### Calculated effective electron mass, effective hole mass and lattice parameter a for crystals of space group P-4m2 that contain sulfur

The table below lists effective electron mass, effective hole mass and lattice parameter a for 7 crystals of space group P-4m2 that contain sulfur, calculated with LDA in GPAW.

| crystal | electron mass (mₑ) | hole mass (mₑ) | a (Å) |
|---|---|---|---|
| CdPbS2 | 0.337 | 0.75 | 4.241 |
| Mg3HgS4 | 0.223 | 0.61 | 4.019 |
| ZnBeS2 | 0.395 | 0.42 | 3.554 |
| Al3CuAs2S2 | 0.205 | 0.42 | 3.855 |
| MgHgS2 | 0.145 | 0.34 | 4.072 |
| CdZnS2 | 0.139 | 0.30 | 3.876 |
| BeHgS2 | 0.163 | 0.30 | 3.656 |

In most pairs of crystals, the one with the larger effective electron mass also has the larger effective hole mass. The tendency does not hold for ZnBeS2 and Mg3HgS4. With effective electron mass values of 0.395 mₑ and 0.223 mₑ, the effective hole mass of ZnBeS2 is smaller: 0.42 mₑ against 0.61 mₑ. ZnBeS2 has the largest effective electron mass, 0.395 mₑ, and CdZnS2 the smallest, 0.139 mₑ.